Films with (110) faces: surface energy, electron affinity, mean nearest-neighbour distance and band gap

Below are 6 films with (110) faces. For each one the surface energy, electron affinity, mean nearest-neighbour distance and band gap were calculated with PBEsol, using VASP 6.6.1.

```
crystal        crystal structure    film  surface energy (J/m²)  electron affinity (eV)  mean nearest-neighbour distance (Å)  band gap (eV)
MgSiN2(110)                I-42d   6.5 Å                  2.205                   2.915                                1.779           2.36
Sr2InPO6(110)              Fm-3m  10.9 Å                  1.641                   5.016                                1.935           0.24
AlInP2(110)               Pmc2_1  10.4 Å                  0.713                   3.957                                2.378           1.49
SnS(110)                    Pnma   9.4 Å                  0.448                   4.363                                2.550           0.68
RbInS2(110)                I-42d  10.4 Å                  0.370                   3.081                                2.619           2.07
Rb2SiF6(110)               Fm-3m   5.9 Å                  0.169                   1.351                                1.959           6.68
```

Of all the crystals, Rb2SiF6(110) has the largest band gap. It is 6.68 eV. At the other end stands Sr2InPO6(110), with 0.24 eV. Sort the crystals by electron affinity. Sorted by band gap, they stand in exactly the reverse order. There is no exception. Now group the crystals. Those that contain indium number 3. Their band gap averages 1.27 eV, against 3.24 eV for the others.